Entries: 9 crystals of space group Imma. Columns: net spin moment per atom and band gap on the k-point mesh, as calculated with r2SCAN in VASP 6.6.1. These calculations use structures previously relaxed with PBE+U. Gaps under 0.1 eV are given as zero. The atomic mass column is taken from the formula and was not calculated.

| crystal | mean atomic mass (u) | net moment per atom (μB) | gap on the k-point mesh (eV) |
|---|---|---|---|
| CaLiFe2F7 | 26.5 | 0.000 | 1.02 |
| CsZnNiF6 | 41.2 | 0.000 | 0.43 |
| Na2MnAlF7 | 23.7 | 0.000 | 3.37 |
| LaV2BiO7 | 51.1 | 0.093 | 0.00 |
| Li2MnNiO4 | 23.9 | 0.125 | 0.64 |
| KCoNiF6 | 30.1 | 0.224 | 0.21 |
| InCoAg2F7 | 47.5 | 0.273 | 0.36 |
| RbCoPdF5 | 43.2 | 0.364 | 0.00 |
| RbCoCuF5 | 37.9 | 0.394 | 0.00 |

The mean net spin moment per atom is 0.314 μB among the 4 crystals that contain cobalt and 0.044 μB among the rest. As a rule, though not without exceptions, a crystal with a larger band gap on the k-point mesh has a smaller net spin moment per atom. The comparison between InCoAg2F7 and LaV2BiO7 breaks the pattern. The band gap on the k-point mesh is 0.36 eV for InCoAg2F7 and 0.00 eV for LaV2BiO7, but the net spin moment per atom of InCoAg2F7, 0.273 μB, is larger than the 0.093 μB found for LaV2BiO7.